Each row is one of 7 films with (110) faces. The columns give the ionisation energy, band gap and electron affinity. These are calculated values (PBEsol, GPAW with local orbitals). Before these calculations, the structures were relaxed with a different method, PBE.

| crystal | crystal structure | film | ionisation energy (eV) | band gap (eV) | electron affinity (eV) |
|---|---|---|---|---|---|
| Ga5Bi2Sb3(110) | – | 11 Å, Bi at the surface | 4.03 | 0.3 | 3.71 |
| Si(110) | Ia-3 | 9.4 Å, H-capped | 4.43 | 0.5 | 3.89 |
| SiC(110) | zinc blende | 13.9 Å, H-capped | 4.97 | 1.6 | 3.37 |
| Ga5Sb3P2(110) | – | 11 Å, P at the surface | 4.72 | 0.2 | 4.57 |
| GaSb(110) | – | 11 Å, Sb at the surface | 4.43 | 0.4 | 4.00 |
| ZnTe(110) | zinc blende | 8.7 Å | 5.27 | 1.8 | 3.50 |
| Ga5Sb3As2(110) | – | 11 Å, As at the surface | 4.59 | 0.4 | 4.21 |

Crystals with a larger electron affinity tend to have a smaller band gap. The trend is not strict. For GaSb(110) the electron affinity is 4.00 eV, for Ga5Bi2Sb3(110) it is 3.71 eV. So GaSb(110) has the larger electron affinity. But the band gap of GaSb(110) (0.4 eV) is larger than that of Ga5Bi2Sb3(110) (0.3 eV). The band gap is largest for ZnTe(110) (1.8 eV) and smallest for Ga5Sb3P2(110) (0.2 eV). Split the table into two groups. The 4 crystals that contain gallium have a mean band gap of 0.3 eV. The rest have a mean of 1.3 eV.